## Calculated mean nearest-neighbour distance and density of crystals that contain zirconium

We calculated the mean nearest-neighbour distance and density for 12 crystals that contain zirconium and collected the results in the table below. The method was r2SCAN, and the program was the unnamed code. Unlike the other columns, the mean atomic mass needed no calculation. We worked it out from the formula.

| crystal | mean nearest-neighbour distance (Å) | density (g/cm³) | mean atomic mass (u) |
|---|---|---|---|
| Zr2HfGeO8 (Amm2) | 1.9545 | 7.1 | 47 |
| ZrHfO4 (Pnc2) | 2.0402 | 7.5 | 56 |
| ZrNbO4 (P4/mmm) | 2.1685 | 6.5 | 41 |
| ZrNbMo2N4 (P4/mmm) | 2.1799 | 8.3 | 54 |
| Zr2NbCN2 (Pm) | 2.1929 | 6.8 | 53 |
| Ba2ZrRuO6 (P4/mmm) | 2.1983 | 6.7 | 56 |
| Zr3WN4 (Pm-3m) | 2.2585 | 9.3 | 64 |
| Zr3NbN4 (Cmmm) | 2.2667 | 7.5 | 53 |
| Zr2CN (P-6m2) | 2.2968 | 6.9 | 52 |
| ZrHf2C3 (Immm) | 2.3232 | 10.6 | 81 |
| ZrTaSi (Ima2) | 2.6689 | 9.5 | 100 |
| Zr3Al3PdIr2 (P-62m) | 2.6699 | 9.0 | 94 |

The mean atomic mass and the mean nearest-neighbour distance tended to move together. Crystals whose mean atomic mass was higher mostly had a mean nearest-neighbour distance that was larger. The trend breaks for ZrHfO4 and Zr2CN. Although the mean atomic mass of ZrHfO4 is higher (56 u, compared with 52 u for Zr2CN), the mean nearest-neighbour distance of ZrHfO4 is smaller (2.0402 Å, compared with 2.2968 Å).